Calculations with r2SCAN in VASP 6.6.1 gave the band gaps shown below for 10 crystals that contain aluminium. No calculation is needed for the mean atomic mass, which follows from the formula.

```
crystal	structure	band gap (eV)	mean atomic mass (u)
La3AlN4	Pm	1.06	62
Al2SbP	P-4m2	0.96	52
Al2As	P4/nmm	0.00	43
Al3Cu2	P-3m1	0.00	42
Al2Cu	I4/mcm	0.00	39
Al2InN3	P1	2.66	35
Ti3Al5	P4/mmm	0.00	35
ScAl3	I4/mmm	0.00	31
AlP	P6_3/mmc	0.03	29
Al3BP4	P-43m	1.32	27
```

Sorting by mean atomic mass gives no clear ordering of the band gap.